For 12 crystals that contain nitrogen, the formation energy and volume per atom were calculated with PET-OMat-S+D3(BJ) in UPET, and the results are collected in the following table. It should be borne in mind that the mean atomic mass is determined by the chemical formula alone and was not calculated.

```
crystal            formation energy (eV/atom)  volume per atom (Å³)  mean atomic mass (u)
Si5CN8 (I-4)                           -0.815                   8.9                 18.89
ScAlN2 (R-3m)                          -1.707                   9.7                 24.99
ScAlN2 (Pmmn)                          -1.696                   9.8                 24.99
ZnSiN2 (R3m)                           -0.631                  10.5                 30.37
Ge5SnN8 (R-3m)                         -0.072                  10.6                 42.42
AlGa4In3N8 (R-3m)                      -0.132                  10.6                 47.65
HfSi5N8 (Pm)                           -1.211                  11.4                 30.78
Sc2InN3 (Immm)                         -1.349                  11.7                 41.13
AlIn5N6 (P2/m)                         -0.057                  12.0                 57.09
Ga3InN4 (P-4m2)                        -0.439                  12.5                 47.50
AlIn2N3 (R3)                           -0.485                  13.8                 49.77
YInN2 (P-4m2)                          -0.806                  16.9                 57.94
```

The formation energy tends to be higher where the mean atomic mass is higher. An exception is provided by YInN2 and Ge5SnN8. The mean atomic mass is higher for YInN2, at 57.94 u compared with 42.42 u, yet the formation energy of YInN2 is lower, at -0.806 eV/atom compared with -0.072 eV/atom.